The defect formation energy and outward shift of the neighbours of sulfur vacancies in crystals that contain sulfur from calculation

Listed in the table are the defect formation energy and outward shift of the neighbours of 7 sulfur vacancies in crystals that contain sulfur, computed with PBE+D3(BJ) using the Quantum ESPRESSO 7.5 code.

| crystal | crystal structure | defect | defect formation energy (eV) | mean outward shift of neighbours (Å) |
|---|---|---|---|---|
| SnSeS | P3m1 | S vacancy (site 4 of 4), cell of 35 atoms | 1.5 | 0.1 |
| SnS2 | CdI2 type | S vacancy, −1.2% biaxial strain in the (0001) plane, cell of 26 atoms | 2.0 | 0.0 |
| Al4TeSe2S | P3m1 | S vacancy, cell of 31 atoms | 4.1 | −0.2 |
| BiSCl | Pnma | S vacancy, cell of 23 atoms | 1.7 | −0.2 |
| GaInS2 | R3m | S vacancy (next to 3 In), cell of 27 atoms | 1.9 | −0.3 |
| In2SeS | R3m | S vacancy, cell of 27 atoms | 2.6 | −0.3 |
| GaIn2S4 | P3m1 | S vacancy (next to 3 In), cell of 27 atoms | 0.4 | −0.5 |

The defect formation energy ranges from 0.4 eV for the S vacancy in GaIn2S4 up to 4.1 eV for the S vacancy in Al4TeSe2S. The defect formation energy and the outward shift of the neighbours seem to vary independently in this set of crystals, with no clear pattern linking them. The mean defect formation energy is 2.7 eV for the 3 crystals that contain selenium and 1.5 eV for all other crystals in the table. All defects considered here are neutral, and their energies refer to atoms exchanged with the pure elements.